**Table of surface energy and mean nearest-neighbour distance for films with (010) faces**

Calculated values only: surface energy and mean nearest-neighbour distance of 9 films with (010) faces, obtained with UPET 0.3.1 at the PET-OMat-S level.

| crystal | crystal structure | film | surface energy (J/m²) | mean nearest-neighbour distance (Å) |
|---|---|---|---|---|
| Sn2Pb3S5(010) | C2/m | 6.3 Å | 0.5 | 2.6826 |
| TiRuO4(010) | Cmmm | 10.0 Å | 0.6 | 1.9263 |
| CoAuSi2(010) | Pmc2_1 | 6.0 Å | 1.2 | 2.3173 |
| AlWMo2N4(010) | Cm | 4.6 Å | 1.2 | 1.9157 |
| Ti3CoPd2Ge3(010) | Amm2 | 22.9 Å | 1.8 | 2.4948 |
| Ni2Pd(010) | Immm | 5.3 Å | 2.0 | 2.5024 |
| Hf3TiN2(010) | Amm2 | 7.5 Å | 2.0 | 2.1543 |
| TiCoNi2Si2(010) | Pmc2_1 | 20.5 Å | 2.1 | 2.3164 |
| Fe3Co(010) | Immm | 4.0 Å | 2.4 | 2.3807 |

The surface energy ranges from 0.5 J/m² for Sn2Pb3S5(010) to 2.4 J/m² for Fe3Co(010). The surface energy and the mean nearest-neighbour distance do not follow each other in any clear way here. The 4 crystals that contain cobalt have a mean surface energy of 1.9 J/m². The others average 1.3 J/m².